**Calculated net spin moment per atom and density of states near the Fermi level for crystals that contain vanadium**

I ran 8 crystals that contain vanadium through CP2K at the LDA level. The table gives their net spin moment per atom and density of states near the Fermi level. The structures were relaxed first, with PBE. These calculations used them as they were. The mean atomic mass only depends on the formula. It isn't one of the calculated values.

| crystal | net moment per atom (μB) | mean atomic mass (u) | DOS within 0.2 eV of the Fermi level (states/eV per atom) |
|---|---|---|---|
| TiVCrN3 (P3m1) | 0.0 | 32 | 0.943 |
| Ca2VSbO6 (I4/m) | 0.2 | 35 | 0.487 |
| TiV3SnC3 (P3m1) | 0.2 | 44 | 0.867 |
| V3Co2NiSi3 (P3m1) | 0.0 | 46 | 0.568 |
| Sc2V2SiGe (P4mm) | 0.0 | 49 | 1.128 |
| VCo2Sn (Heusler) | 0.7 | 72 | 0.983 |
| V2SeI2O (P4mm) | 0.5 | 75 | 0.992 |
| VMnBi2 (P-3m1) | 1.4 | 131 | 0.969 |

Crystals with a higher mean atomic mass mostly have a larger net spin moment per atom as well. It's a tendency, not a rule. Sc2V2SiGe and Ca2VSbO6 go against this. Sc2V2SiGe has the higher mean atomic mass of the two (49 u against 35 u), but its net spin moment per atom is smaller: 0.0 μB against 0.2 μB.